Calculated mean nearest-neighbour distance and maximum zone-centre phonon frequency without LO shift of crystals that contain nitrogen

The following table holds calculated mean nearest-neighbour distance and maximum zone-centre phonon frequency without LO shift for 11 crystals that contain nitrogen. MACE was used with MACE-MPA-0 for all of them.

| crystal | structure | mean nearest-neighbour distance (Å) | max. phonon at Γ, no LO shift (cm⁻¹) |
|---|---|---|---|
| Ga3Sb2N | Imm2 | 2.2252 | 426.23 |
| ZrNbVN3 | Imm2 | 2.1538 | 497.06 |
| HfNb4VN6 | P3m1 | 2.1811 | 497.56 |
| Sc2InN3 | P4/mmm | 2.2591 | 580.60 |
| W2MoN3 | P-6m2 | 2.1677 | 581.62 |
| TaNb5N6 | P-6 | 2.0828 | 581.74 |
| ZnSnN2 | P3m1 | 2.0714 | 600.73 |
| HfW4CN4 | R3m | 2.1650 | 604.40 |
| Sc4In2BN7 | Imm2 | 2.0866 | 622.16 |
| ScIn2BN4 | Cm | 1.8475 | 872.96 |
| Ca3AlN3 | P4/mmm | 2.1174 | 879.29 |

The maximum zone-centre phonon frequency without LO shift ranges from 426.23 cm⁻¹ for Ga3Sb2N to 879.29 cm⁻¹ for Ca3AlN3. Compare the mean nearest-neighbour distance with the maximum zone-centre phonon frequency without LO shift. Where the mean nearest-neighbour distance is larger, the maximum zone-centre phonon frequency without LO shift tends to be lower. The tendency does not hold for Ca3AlN3 and ZnSnN2. The mean nearest-neighbour distance of Ca3AlN3 is 2.1174 Å, that of ZnSnN2 is 2.0714 Å. The maximum zone-centre phonon frequency without LO shift of Ca3AlN3 is 879.29 cm⁻¹, that of ZnSnN2 is 600.73 cm⁻¹, so it is higher for Ca3AlN3.

Whether all of these crystals can be made is not answered by such calculations. Some of them have only been studied on paper.